**Crystals of three elements: shear modulus and elastic constant C33**

This entry collects calculated values of the shear modulus and elastic constant C33 for 8 crystals of three elements. All calculations were carried out in LAMMPS at the EAM level.

| crystal | structure | shear modulus (GPa) | C33 (GPa) |
|---|---|---|---|
| AlCuAg | P3m1 | 37 | 192 |
| Fe6AuPt | P4/mmm | 41 | 165 |
| Fe2Co3Ag3 | P4mm | 49 | 160 |
| CoCuPt | P3m1 | 50 | 258 |
| CoNi2Pd | P4/mmm | 56 | 182 |
| Ni2Pd2Pt3 | R3m | 59 | 303 |
| FeCo2Pt4 | R-3m | 65 | 337 |
| CoNi2Cu | P3m1 | 68 | 262 |

The highest shear modulus in the table belongs to CoNi2Cu (68 GPa), the lowest to AlCuAg (37 GPa). In general, a higher shear modulus goes together with a higher elastic constant C33 in this set, although the relation is not strict. Fe2Co3Ag3 and AlCuAg illustrate that the relation is not strict: Fe2Co3Ag3 has the higher shear modulus of the two (49 GPa against 37 GPa), yet the lower elastic constant C33 (160 GPa against 192 GPa). The 3 crystals that contain nickel have a mean shear modulus of 61 GPa, against 48 GPa for the remaining entries.